## Comparing formation energy, density and volume per atom across crystals of space group P-1 that contain oxygen

We calculated the formation energy, density and volume per atom of 16 crystals of space group P-1 that contain oxygen with MACE-MPA-0. The calculations were run in MACE 0.3.16. The results are in the table. The mean atomic mass is fixed by the formula. The calculations do not change it.

```json
[
  {"crystal": "Zr2HfTiO8", "formation energy (eV/atom)": -3.4421, "density (g/cm³)": 5.945, "volume per atom (Å³)": 12.49, "mean atomic mass (u)": 44.73},
  {"crystal": "TaNbO5", "formation energy (eV/atom)": -2.8689, "density (g/cm³)": 6.660, "volume per atom (Å³)": 12.60, "mean atomic mass (u)": 50.55},
  {"crystal": "TiTa2NbO8", "formation energy (eV/atom)": -2.8530, "density (g/cm³)": 7.383, "volume per atom (Å³)": 11.82, "mean atomic mass (u)": 52.56},
  {"crystal": "Ba3Ge2B6O16", "formation energy (eV/atom)": -2.6453, "density (g/cm³)": 4.343, "volume per atom (Å³)": 12.43, "mean atomic mass (u)": 32.52},
  {"crystal": "Li4SiO4", "formation energy (eV/atom)": -2.4887, "density (g/cm³)": 2.301, "volume per atom (Å³)": 9.61, "mean atomic mass (u)": 13.32},
  {"crystal": "Sr5Sb3O12", "formation energy (eV/atom)": -2.3946, "density (g/cm³)": 5.591, "volume per atom (Å³)": 14.78, "mean atomic mass (u)": 49.77},
  {"crystal": "ZrSiGe2O8", "formation energy (eV/atom)": -2.3612, "density (g/cm³)": 5.394, "volume per atom (Å³)": 10.07, "mean atomic mass (u)": 32.71},
  {"crystal": "TiSiSn2O8", "formation energy (eV/atom)": -2.3352, "density (g/cm³)": 5.635, "volume per atom (Å³)": 10.84, "mean atomic mass (u)": 36.78},
  {"crystal": "ZnAl3GaCdO8", "formation energy (eV/atom)": -2.3157, "density (g/cm³)": 5.103, "volume per atom (Å³)": 10.61, "mean atomic mass (u)": 32.60},
  {"crystal": "NbAsO4", "formation energy (eV/atom)": -2.1416, "density (g/cm³)": 4.456, "volume per atom (Å³)": 14.40, "mean atomic mass (u)": 38.64},
  {"crystal": "MgZnO2", "formation energy (eV/atom)": -2.1391, "density (g/cm³)": 5.095, "volume per atom (Å³)": 9.92, "mean atomic mass (u)": 30.42},
  {"crystal": "Cs2Na2SiO4", "formation energy (eV/atom)": -2.1149, "density (g/cm³)": 3.848, "volume per atom (Å³)": 19.36, "mean atomic mass (u)": 44.88},
  {"crystal": "Li4GeO4", "formation energy (eV/atom)": -2.0922, "density (g/cm³)": 2.939, "volume per atom (Å³)": 10.32, "mean atomic mass (u)": 18.27},
  {"crystal": "Li4SnO4", "formation energy (eV/atom)": -1.9403, "density (g/cm³)": 3.568, "volume per atom (Å³)": 10.88, "mean atomic mass (u)": 23.39},
  {"crystal": "Ba2NaCu2AgO4", "formation energy (eV/atom)": -1.5034, "density (g/cm³)": 5.215, "volume per atom (Å³)": 19.00, "mean atomic mass (u)": 59.66},
  {"crystal": "K4PbO4", "formation energy (eV/atom)": -1.4024, "density (g/cm³)": 3.583, "volume per atom (Å³)": 22.02, "mean atomic mass (u)": 47.51}
]
```

The mean atomic mass and the volume per atom tend to rise together. A crystal with a higher mean atomic mass usually has a larger volume per atom too. TiTa2NbO8 and NbAsO4 go against this trend. The mean atomic mass of TiTa2NbO8 is higher (52.56 u against 38.64 u). But its volume per atom is smaller (11.82 Å³ against 14.40 Å³). Compare Zr2HfTiO8 and Cs2Na2SiO4. Their mean atomic mass is nearly equal, at 44.73 u and 44.88 u. Their volume per atom differs clearly, at 12.49 Å³ and 19.36 Å³.